### Calculated values of outward shift of the neighbours and maximum gap near the Fermi level for point defects in crystals that contain tantalum

The following table collects the calculated outward shift of the neighbours and maximum gap near the Fermi level of 10 point defects in crystals that contain tantalum. The calculations were carried out in the unnamed plane-wave code at the PBEsol level.

| crystal | crystal structure | defect | mean outward shift of neighbours (Å) | max. gap near the Fermi level (eV) |
|---|---|---|---|---|
| Li5TaO5 | C2/m | Ta-on-Li antisite (site 2 of 3), cell of 33 atoms | 0.01 | 2.5 |
| Ba2TaBiO6 | R-3 | Bi vacancy, cell of 39 atoms | 0.03 | 2.4 |
| Ta3NbN4O4 | Cm | N vacancy (next to 2 Ta), cell of 35 atoms | 0.06 | 1.4 |
| Li3TaO4 | Pmn2_1 | Li-on-Ta antisite, cell of 32 atoms | -0.21 | 3.4 |
| TaNbO5 | Pm | Nb-on-Ta antisite, cell of 28 atoms | 0.00 | 1.9 |
| LaTaO4 | C2/c | O vacancy (4-fold site), cell of 23 atoms | 0.03 | 2.5 |
| K3Ta2NbO9 | P4/mmm | Nb-on-Ta antisite, cell of 30 atoms | 0.00 | 1.6 |
| Ba3MgTaNbO9 | P3m1 | Ba vacancy (site 2 of 3), cell of 29 atoms | 0.03 | 3.0 |
| Ta2O5 | Cm | O vacancy (site 11 of 11), cell of 41 atoms | -0.05 | 1.7 |
| Y2TaNbO8 | C2 | Nb vacancy, cell of 47 atoms | 0.19 | 2.9 |

With respect to the outward shift of the neighbours, the extremes are the Nb vacancy in Y2TaNbO8 at 0.19 Å and the Li-on-Ta antisite in Li3TaO4 at -0.21 Å. Within this table, the outward shift of the neighbours and the maximum gap near the Fermi level show no clear relation. Of the crystals listed, 5 contain niobium. Their mean outward shift of the neighbours is 0.06 Å, while that of the others is -0.04 Å.